### Maximum atomic spin moment and gap between filled and empty levels across point defects in crystals that contain aluminium

Each row is one of 13 point defects in crystals that contain aluminium, with its calculated maximum atomic spin moment and gap between filled and empty levels. The method was PBEsol, and the program was CP2K. The structures were relaxed beforehand with PBE.

<table>
<tr><th>crystal</th><th>crystal structure</th><th>defect</th><th>max. spin moment of an atom (μB)</th><th>gap between filled and empty levels (eV)</th></tr>
<tr><td>MnAl2O4</td><td>spinel</td><td>Ga-doped, cell of 28 atoms</td><td>4.756</td><td>1.87</td></tr>
<tr><td>TaNbAl2N4O2</td><td>P1</td><td>25% C</td><td>0.737</td><td>0.76</td></tr>
<tr><td>Sr4TaAlO8</td><td>C2/m</td><td>6.25% N</td><td>0.830</td><td>0.59</td></tr>
<tr><td>Al2O3</td><td>Pnnm</td><td>8.33% P</td><td>0.856</td><td>0.55</td></tr>
<tr><td>La2AlFeO6</td><td>R-3</td><td>Fe-on-La antisite, cell of 40 atoms</td><td>4.161</td><td>0.52</td></tr>
<tr><td>YAl2InN4</td><td>P-42m</td><td>Y vacancy, cell of 31 atoms</td><td>0.649</td><td>0.27</td></tr>
<tr><td>YAl3N4</td><td>P3m1</td><td>C-doped, cell of 32 atoms</td><td>0.568</td><td>0.11</td></tr>
<tr><td>AlGaIn2N4</td><td>Pm</td><td>N interstitial, cell of 33 atoms</td><td>0.464</td><td>0.00</td></tr>
<tr><td>AlIn3O6</td><td>R3</td><td>Al vacancy, cell of 39 atoms</td><td>0.375</td><td>0.00</td></tr>
<tr><td>ScAlGa2O6</td><td>R3</td><td>Al vacancy, cell of 39 atoms</td><td>0.335</td><td>0.00</td></tr>
<tr><td>Al2GaInO6</td><td>R3</td><td>Ti-doped, cell of 40 atoms</td><td>0.959</td><td>0.00</td></tr>
<tr><td>Al5GaN6</td><td>Cm</td><td>H interstitial, cell of 37 atoms</td><td>0.591</td><td>0.00</td></tr>
<tr><td>AlGa2InO6</td><td>R3</td><td>Cd-doped, cell of 40 atoms</td><td>0.127</td><td>0.00</td></tr>
</table>

Where the gap between filled and empty levels is larger, the maximum atomic spin moment is mostly larger too. Exceptions exist. Take the Y vacancy in YAl2InN4: its gap between filled and empty levels, 0.27 eV, is larger than that of Ti-doped Al2GaInO6, 0.00 eV. Yet its maximum atomic spin moment, 0.649 μB, is smaller than that of Ti-doped Al2GaInO6, 0.959 μB. Averaged over the 5 crystals that contain gallium, the gap between filled and empty levels is 0.00 eV. Over all other crystals it is 0.58 eV.